### Crystals of space group P-6m2 that contain oxygen and their calculated density, elastic constant C33 and elastic constant C12

Calculations with MACE-MPA-0, carried out in MACE, provide the density, elastic constant C33 and elastic constant C12 of the 11 crystals of space group P-6m2 that contain oxygen listed in the table below.

| crystal | density (g/cm³) | C33 (GPa) | C12 (GPa) |
|---|---|---|---|
| Ga2AgAuO4 | 8.37 | 378.7 | 80.15 |
| ScAlBi2O6 | 6.95 | 205.4 | 116.40 |
| GaInAg2O4 | 6.89 | 333.6 | 67.84 |
| LaScIn2O6 | 5.61 | 173.3 | 170.38 |
| MgSc2PbO6 | 5.38 | 198.0 | 187.85 |
| Sc2CuAgO4 | 4.93 | 311.1 | 65.19 |
| Sc2ZnSnO6 | 4.91 | 164.7 | 173.39 |
| Sc2CoSnO6 | 4.86 | 182.9 | 168.30 |
| Na2GeSnO4 | 4.25 | 151.8 | 161.19 |
| Li2NbCuO4 | 4.14 | 49.9 | 194.05 |
| Ca3ZnO4 | 3.32 | 163.1 | 83.36 |

- Among these crystals, the density is highest for Ga2AgAuO4 (8.37 g/cm³) and lowest for Ca3ZnO4 (3.32 g/cm³).
- On the whole, the elastic constant C33 is higher where the density is higher.
- LaScIn2O6 departs from this tendency: its density is higher than that of Sc2CuAgO4 (5.61 g/cm³ against 4.93 g/cm³), yet its elastic constant C33 is lower (173.3 GPa against 311.1 GPa).
- With values of 4.93 g/cm³ and 4.91 g/cm³, Sc2CuAgO4 and Sc2ZnSnO6 are nearly alike in density, whereas their elastic constant C33 of 311.1 GPa and 164.7 GPa sets them clearly apart.
- A mean density of 6.73 g/cm³ is found for the 3 crystals that contain silver, compared with 4.93 g/cm³ for the rest of the table.

These results do not indicate whether all of the crystals can be made. Some of them remain purely theoretical.